# Tabulated Fermi velocity and lattice parameter a of crystals of the CdI2 type

The table below lists the Fermi velocity and lattice parameter a of 7 crystals of the CdI2 type, calculated with PBE in CP2K 2026.2.

| crystal | mean Fermi velocity (×10⁵ m/s) | a (Å) |
|---|---|---|
| Cu2Ir | 4.336 | 2.6638 |
| RhRu2 | 5.235 | 2.7018 |
| W2Mo | 7.863 | 4.4847 |
| CoGe2 | 4.184 | 3.0556 |
| Al2Ga | 14.497 | 2.8941 |
| NiSi2 | 9.281 | 2.8943 |
| PtTe2 | 4.769 | 4.0973 |

The largest lattice parameter a in the table belongs to W2Mo (4.4847 Å), the smallest to Cu2Ir (2.6638 Å). Within this set, the lattice parameter a does not follow the Fermi velocity in any clear way.